### Table of density of states near the Fermi level, lattice parameter a and density for crystals of space group P-6m2 that contain nitrogen

This section collects density of states near the Fermi level, lattice parameter a and density for 9 crystals of space group P-6m2 that contain nitrogen. All values are my own PW91 results from SIESTA 5.4.2.

```
crystal   DOS within 0.2 eV of the Fermi level (states/eV per atom)  a (Å)  density (g/cm³)
MgSiN2                                                        0.638   3.27              2.5
BeSiN2                                                        0.122   2.95              2.8
ZnSiN2                                                        0.280   3.17              4.2
ScV2BrN2                                                      0.756   3.12              5.3
ZrTiN2                                                        0.295   3.08              6.3
ZrNbN2                                                        0.392   3.08              7.7
ZrRuN2                                                        0.721   3.15              8.1
NbMoN2                                                        0.479   2.96              8.6
ZrHfN2                                                        0.271   3.18             10.3
```

I find the largest value of density of states near the Fermi level for ScV2BrN2, 0.756 states/eV per atom, and the smallest for BeSiN2, 0.122 states/eV per atom. In this set, knowing the lattice parameter a of a crystal tells little about its density of states near the Fermi level. Although the lattice parameter a of BeSiN2 (2.95 Å) is close to that of NbMoN2 (2.96 Å), their values of density of states near the Fermi level, 0.122 states/eV per atom and 0.479 states/eV per atom, are well separated.